Crystals of space group Pmm2 that contain nitrogen: density, formation energy and volume per atom

Below are PBEsol results for 15 crystals of space group Pmm2 that contain nitrogen. The calculations were run in Quantum ESPRESSO and give the density, formation energy and volume per atom of each crystal.

| crystal | density (g/cm³) | formation energy (eV/atom) | volume per atom (Å³) |
|---|---|---|---|
| HfTiNb2N4 | 9.294 | -1.5878 | 10.5 |
| YSc2InN4 | 5.900 | -1.4342 | 12.3 |
| Sc3AlIn2N6 | 5.870 | -1.1268 | 11.2 |
| TaWN2 | 15.788 | -0.8473 | 10.3 |
| NbVCN | 6.214 | -0.7832 | 11.3 |
| NbV3C2N2 | 6.672 | -0.7604 | 9.3 |
| NbW3C2N2 | 14.026 | -0.5793 | 10.3 |
| AlGaPN | 3.904 | -0.5173 | 15.1 |
| AlGa3P3N | 4.094 | -0.4289 | 17.4 |
| AlGa3As3N | 5.165 | -0.2945 | 19.1 |
| AlBAsN | 4.337 | -0.2918 | 12.1 |
| GaBAsN | 5.253 | -0.1157 | 13.4 |
| InBAsN | 5.660 | -0.0904 | 15.7 |
| Ga2In2AsN3 | 6.407 | -0.0718 | 15.7 |
| AlGa3Sb3N | 5.601 | -0.0131 | 22.8 |

In this table, formation energy and volume per atom mostly rise together. A few crystals may depart from this. The trend does not hold for NbW3C2N2 and YSc2InN4. NbW3C2N2 has a higher formation energy than YSc2InN4 (-0.5793 eV/atom and -1.4342 eV/atom). Its volume per atom of 10.3 Å³ is still smaller than the 12.3 Å³ of YSc2InN4. The formation energy of AlGa3Sb3N is the highest in this set, at -0.0131 eV/atom. At the other end, HfTiNb2N4 has a formation energy of -1.5878 eV/atom.